# Volume per atom, density, density of states near the Fermi level and Fermi velocity of crystals with the fcc structure: calculated values

Each row of the table is one of 15 crystals with the fcc structure. The columns give volume per atom, density, density of states near the Fermi level and Fermi velocity, calculated with revTPSS and the program VASP 6.6.1.

```
crystal,volume per atom (Å³),density (g/cm³),DOS within 0.2 eV of the Fermi level (states/eV per atom),mean Fermi velocity (×10⁵ m/s)
Pd,14.6,12.12,2.08,2.963
Pt,15.0,21.57,1.76,4.289
Ba,62.3,3.66,1.70,2.465
Ni,10.4,9.41,1.46,3.123
Lu,27.9,10.41,1.45,3.571
Zr,22.6,6.69,1.44,4.951
Rh,13.7,12.49,1.29,6.155
W,16.1,18.95,1.26,4.842
Ta,18.3,16.40,1.19,5.698
Co,10.5,9.35,1.08,4.011
Sn,26.1,7.55,0.52,15.436
Al,16.1,2.79,0.39,14.826
Cu,11.2,9.42,0.29,11.055
Au,17.0,19.19,0.28,13.586
Ag,16.7,10.75,0.26,14.224
```

Of all the crystals, Ba has the largest volume per atom, with 62.3 Å³. At the other end stands Ni, with 10.4 Å³. Sorting by the volume per atom does not put the density in any clear order. The two quantities appear unrelated here. The density follows from two numbers. One is the mean atomic mass in u. The other is the volume per atom in Å³. Their ratio, times 1.6605, gives the density in g/cm³. Compare Au and Ag. Their volumes per atom are nearly equal, 17.0 Å³ and 16.7 Å³. Their densities differ clearly, 19.19 g/cm³ against 10.75 g/cm³.